**Computed formation energy, density and mean nearest-neighbour distance, crystals of three elements**

Scope: 8 crystals of three elements. Quantities: formation energy, density and mean nearest-neighbour distance. Method: PBEsol, run in VASP.

| crystal | formation energy (eV/atom) | density (g/cm³) | mean nearest-neighbour distance (Å) |
|---|---|---|---|
| HfCo2Ge (P4/mmm) | −0.3523 | 11.4 | 2.57 |
| LaEuO3 (P3m1) | −3.2504 | 7.5 | 2.37 |
| Li2CdPb (Heusler) | −0.2914 | 7.2 | 2.92 |
| GeSn5N8 (Pm) | 0.1482 | 5.9 | 1.98 |
| Na7Pt4Sb (R3) | 0.0443 | 5.8 | 2.73 |
| K2LiTe3 (Cmcm) | −0.7427 | 3.8 | 3.17 |
| Na3AsSe3 (R3c) | −0.7660 | 3.7 | 2.64 |
| SiGeO4 (P1) | −2.2790 | 2.9 | 1.66 |

HfCo2Ge has the highest density in the table, 11.4 g/cm³, and SiGeO4 the lowest, 2.9 g/cm³. Sorting by formation energy gives no clear ordering of the density.